Calculated formation energy and volume per atom of crystals that contain carbon

The values below are calculated, not measured. They give the formation energy and volume per atom of 14 crystals that contain carbon, from PBEsol runs in CP2K.

| crystal | structure | formation energy (eV/atom) | volume per atom (Å³) |
|---|---|---|---|
| TaSiC2 | P6_3mc | 0.0692 | 12.187 |
| Ta2NbC3 | Immm | -0.7087 | 10.916 |
| Ta2AlC | P6_3/mmc | -0.6036 | 14.132 |
| MgSc2C2 | P-3m1 | -0.1188 | 13.165 |
| Si8Ge7C | F-43m | 0.1814 | 20.210 |
| Si5Ge2SnC4 | Pm | 0.5604 | 14.263 |
| Hf8C3N3 | Cm | -1.3815 | 13.438 |
| SiC2 | Imm2 | 0.1931 | 8.775 |
| V4P2C | P-62m | -0.8763 | 11.534 |
| ScMn5Sn2C2 | I4/mmm | -0.0367 | 13.731 |
| Si3C7 | R3m | 0.3387 | 8.694 |
| W6C5 | C2/m | 0.0082 | 10.757 |
| ZrHf2PC | R3m | -0.8586 | 16.888 |
| Si5Ge2Sn2C | Cm | 0.2186 | 21.090 |

The formation energy is highest for Si5Ge2SnC4 (0.5604 eV/atom) and lowest for Hf8C3N3 (-1.3815 eV/atom). We see no clear link between the formation energy and the volume per atom in these data. The formation energy averages 0.2602 eV/atom over the 6 crystals that contain silicon. Over the other crystals it averages -0.5720 eV/atom.